The table below lists the transverse speed of sound, longitudinal speed of sound, elastic constant C11 and elastic constant C13 of 10 crystals of space group P4/mmm. I calculated all values with MACE-MPA-0 in MACE 0.3.16.

| crystal | transverse speed of sound (km/s) | longitudinal speed of sound (km/s) | C11 (GPa) | C13 (GPa) |
|---|---|---|---|---|
| Li2PbAsN | 2.1 | 3.88 | 111.42 | 26.24 |
| ZrHfSiGe | 2.7 | 4.89 | 185.51 | 22.90 |
| Fe5Co3Pt2 | 2.7 | 5.30 | 299.52 | 179.85 |
| ZrGeN2 | 2.7 | 5.77 | 302.77 | 86.12 |
| BaHf2SnO6 | 3.1 | 5.79 | 305.68 | 95.30 |
| Cs2NbSbO6 | 3.7 | 6.13 | 243.58 | 64.24 |
| Ba2NbGaO6 | 3.5 | 6.17 | 259.25 | 90.49 |
| KLaRu2O6 | 3.0 | 6.33 | 227.69 | 140.81 |
| La2ScGaO6 | 3.8 | 6.76 | 291.50 | 99.61 |
| Mg2ZnCuO4 | 3.9 | 7.26 | 235.68 | 125.62 |

The highest transverse speed of sound in the table belongs to Mg2ZnCuO4 (3.9 km/s), the lowest to Li2PbAsN (2.1 km/s). Crystals with a higher longitudinal speed of sound mostly have a higher transverse speed of sound as well. Not every pair fits. The transverse speed of sound of KLaRu2O6 is lower than that of Cs2NbSbO6 (3.0 km/s against 3.7 km/s), although the longitudinal speed of sound of KLaRu2O6 is higher (6.33 km/s against 6.13 km/s). I split the table into the 6 crystals that contain oxygen and the remaining ones. Their mean transverse speeds of sound are 3.5 km/s and 2.6 km/s.